The table below lists the maximum atomic spin moment and change in volume per atom of 9 chromium-doped crystals, all calculated with PBEsol in the unnamed code.

| crystal | crystal structure | defect | max. spin moment of an atom (μB) | change in volume (%) |
|---|---|---|---|---|
| ZnS | wurtzite | Cr-doped, cell of 36 atoms | 3.264 | 0.2 |
| AuSn | NiAs type | Cr-doped, cell of 32 atoms | 3.232 | −1.0 |
| GaN | zinc blende | Cr-doped, cell of 54 atoms | 2.216 | 0.1 |
| HfNb3Mo2N6 | P3m1 | Cr-doped, cell of 48 atoms | 1.934 | −0.2 |
| FeSb2 | I4/mcm | Cr-doped, cell of 24 atoms | 1.912 | 0.9 |
| FeCo2NiB2 | Cm | Cr-doped, cell of 36 atoms | 1.871 | 0.1 |
| Mg2VO4 | spinel | Cr-doped, cell of 28 atoms | 1.727 | −0.3 |
| HfO2 | P4_2/nmc | Cr-doped, cell of 24 atoms | 1.653 | −2.2 |
| NiCuO4 | Imma | Cr-doped, cell of 24 atoms | 0.258 | 4.0 |

Judging from these values, maximum atomic spin moment and change in volume per atom are not related in any evident manner.